Calculated values (PBEsol, Quantum ESPRESSO) of the formation energy and mean nearest-neighbour distance are tabulated for 12 crystals of space group P-3m1.

| crystal | formation energy (eV/atom) | mean nearest-neighbour distance (Å) |
|---|---|---|
| SrCd2P2 | -0.63 | 2.7108 |
| WMo2N3 | -0.57 | 2.1587 |
| Ti4GaSn | -0.41 | 2.6648 |
| Ti2InN3 | -1.13 | 2.1542 |
| CaMg2Sb2 | -0.73 | 2.9161 |
| Sc3Au2Rh | -0.85 | 2.7967 |
| CsRbBr2 | -1.87 | 3.4790 |
| LiCuSi2B2 | 0.14 | 2.1953 |
| AgHg2F3 | -0.89 | 2.5119 |
| Nb7CrN8 | -1.13 | 2.1710 |
| Ni6Cu2AuSn3 | -0.15 | 2.5392 |
| ZrHfNbN3 | -1.72 | 2.2219 |

Sorting by the formation energy gives no clear ordering of the mean nearest-neighbour distance.